## Calculated Young's modulus, elastic constant C11 and elastic constant C44 of crystals of space group Pm-3m

For 13 crystals of space group Pm-3m, the Young's modulus, elastic constant C11 and elastic constant C44 were calculated with MACE-MPA-0. The calculations were run in MACE 0.3.16, and the results are collected in the table.

| crystal | Young's modulus (GPa) | C11 (GPa) | C44 (GPa) |
|---|---|---|---|
| Y3InO | 114 | 127 | 49.43 |
| GdB6 | 201 | 382 | 45.48 |
| Zr3TaC4 | 507 | 600 | 198.91 |
| Lu3GaN4 | 310 | 371 | 120.97 |
| Mg3ZnO4 | 247 | 258 | 120.13 |
| Ge | 72 | 150 | 13.99 |
| Mg3CuO4 | 244 | 269 | 111.79 |
| Ni3HgC | 169 | 270 | 58.68 |
| Ba3GeO4 | 92 | 128 | 32.26 |
| La3InO | 94 | 121 | 36.07 |
| Sc3InO | 149 | 154 | 73.56 |
| ScSi4Sn3 | 48 | 138 | 5.97 |
| PrB6 | 232 | 402 | 60.83 |

Of all crystals in the table, ScSi4Sn3 has the lowest Young's modulus (48 GPa) and Zr3TaC4 the highest (507 GPa). In general, the elastic constant C44 is higher where the Young's modulus is higher. GdB6 and Sc3InO go against this. Although the Young's modulus of GdB6 (201 GPa) is higher than that of Sc3InO (149 GPa), a lower elastic constant C44 is obtained for GdB6: 45.48 GPa against 73.56 GPa. When one element is replaced by the next one down its group, the Young's modulus falls at each step: Sc3InO 149 GPa, Y3InO 114 GPa, La3InO 94 GPa.